**Zinc vacancies: outward shift of the neighbours and defect formation energy from calculation**

The table below lists the outward shift of the neighbours and defect formation energy of 9 zinc vacancies, all calculated with r2SCAN in VASP.

```
crystal,crystal structure,defect,mean outward shift of neighbours (Å),defect formation energy (eV)
MgZn2O3,P3m1,"Zn vacancy (site 4 of 4), cell of 35 atoms",0.235,6.10
MgZn3O4,Pmm2,"Zn vacancy (site 2 of 2), cell of 31 atoms",0.176,6.28
ZnCO3,R-3c,"Zn vacancy, cell of 39 atoms",0.131,6.25
Mg3Zn3SeS5,P3m1,"Zn vacancy (next to 4 S), cell of 35 atoms",0.079,4.66
MgZnTe2,R3m,"Zn vacancy (site 1 of 2), cell of 31 atoms",-0.025,2.89
Zn2CdS3,P3m1,"Zn vacancy (site 1 of 2), cell of 23 atoms",-0.025,4.50
ZnS,P6_3mc,"Zn vacancy (site 1 of 3), cell of 35 atoms",-0.045,4.62
Mg3ZnS3O,Amm2,"Zn vacancy, cell of 31 atoms",-0.127,3.80
K4ZnAsP,R3m,"Zn vacancy, cell of 27 atoms",-0.974,1.93
```

In most rows, defect formation energy and outward shift of the neighbours move together: a higher defect formation energy usually comes with a larger outward shift of the neighbours. The rule does not hold for every pair. The Zn vacancy in ZnS has a higher defect formation energy than the Zn vacancy in MgZnTe2 (4.62 eV against 2.89 eV), yet a smaller outward shift of the neighbours (-0.045 Å against -0.025 Å). Across the table, outward shifts of the neighbours run from -0.974 Å for the Zn vacancy in K4ZnAsP to 0.235 Å for the Zn vacancy in MgZn2O3. These are neutral defects. Their energies are calculated for atoms exchanged with the pure elements.